Calculated mean nearest-neighbour distance, Young's modulus and lattice parameter c for crystals of space group I-4 that contain nitrogen

The table below lists the mean nearest-neighbour distance, Young's modulus and lattice parameter c of 17 crystals of space group I-4 that contain nitrogen, all calculated with PET-OMat-S in UPET 0.3.1.

```
crystal	mean nearest-neighbour distance (Å)	Young's modulus (GPa)	c (Å)
Sc2AlGaN4	1.9773	164.05	9.270
ScAl2GaN4	1.9436	205.17	9.044
Mg2SiSnN4	1.8982	192.05	8.916
ZnBeGe2N4	1.8550	281.12	8.720
Al2GaBN4	1.7390	356.73	8.442
HfSn5N8	2.0628	104.15	7.597
ZrHf5N8	2.0575	80.26	7.591
Zr5HfN8	2.0699	65.32	7.587
GeSn5N8	1.9944	115.70	7.308
Ge5SnN8	1.8705	210.13	7.097
Si4GePbN8	1.7802	279.55	6.967
Si5PbN8	1.7698	285.01	6.864
ZrSi4GeN8	1.7770	207.77	6.750
HfSi4GeN8	1.7763	232.84	6.740
TiSi4GeN8	1.7729	289.88	6.697
ZrSi5N8	1.7669	210.01	6.690
HfSi5N8	1.7661	171.39	6.674
```

A quick scan shows that the Young's modulus ranges from 65.32 GPa for Zr5HfN8 up to 356.73 GPa for Al2GaBN4. One trend stands out: when the mean nearest-neighbour distance is larger, the Young's modulus is in most cases lower. Exceptions do occur, such as ZnBeGe2N4 compared with HfSi5N8. With 1.8550 Å against 1.7661 Å, ZnBeGe2N4 has the larger mean nearest-neighbour distance, but its Young's modulus (281.12 GPa) is higher than that of HfSi5N8 (171.39 GPa). Look at TiSi4GeN8 next to HfSi5N8. Both have about the same mean nearest-neighbour distance (1.7729 Å against 1.7661 Å), but the Young's modulus is 289.88 GPa for TiSi4GeN8 and 171.39 GPa for HfSi5N8. Calculations of this kind do not tell us whether all of these crystals can be made, and some of them exist only on paper.